Calculations with MACE-MPA-0 in MACE 0.3.16 gave the mean nearest-neighbour distance, bulk modulus and elastic constant C33 of 20 crystals that contain nitrogen, which are collected in the table below. The calculations said nothing about whether all of these crystals could be made. Several of them had only been proposed on paper.

| crystal | structure | mean nearest-neighbour distance (Å) | bulk modulus (GPa) | C33 (GPa) |
|---|---|---|---|---|
| Cs2INO8 | I-4m2 | 1.866 | 10.9 | 19 |
| NbVN | P3m1 | 2.062 | 233.8 | 390 |
| Y2AlInN4 | P-4m2 | 2.136 | 126.5 | 147 |
| HfTi5N6 | P-31m | 2.165 | 270.5 | 543 |
| W2MoN3 | R32 | 2.165 | 460.4 | 975 |
| Zr2VN3 | I4/mmm | 2.176 | 237.5 | 399 |
| ZrTi2NbN4 | R3m | 2.177 | 268.2 | 381 |
| HfVN2 | P4/mmm | 2.184 | 239.0 | 406 |
| Sc3AlN4 | R-3m | 2.189 | 213.4 | 472 |
| ScGaN2 | P4/mmm | 2.211 | 192.0 | 296 |
| Ta2Nb3CN4 | P3m1 | 2.226 | 362.5 | 694 |
| HfTaNb4N6 | P3m1 | 2.233 | 376.8 | 744 |
| NbN | WC type | 2.234 | 408.1 | 798 |
| Hf4MoN5 | R-3m | 2.240 | 270.8 | 368 |
| ZrTaN2 | P-3m1 | 2.241 | 295.1 | 491 |
| Zr2Hf3N5 | I4/mmm | 2.244 | 267.4 | 498 |
| ZrGeN2 | P4/mmm | 2.273 | 151.3 | 233 |
| ZrHfCN | P3m1 | 2.305 | 241.1 | 489 |
| Y2ScGaN4 | R3m | 2.306 | 173.3 | 337 |
| Hf8Al2C3N3 | P-3m1 | 2.348 | 188.7 | 303 |

The elastic constant C33 and the bulk modulus generally rose together: a higher elastic constant C33 mostly went with a higher bulk modulus. This tendency did not hold for Sc3AlN4 and Hf4MoN5. Although Sc3AlN4 had the higher elastic constant C33 (472 GPa against 368 GPa), its bulk modulus of 213.4 GPa was lower than the 270.8 GPa of Hf4MoN5. The bulk modulus ranged from 10.9 GPa for Cs2INO8 to 460.4 GPa for W2MoN3.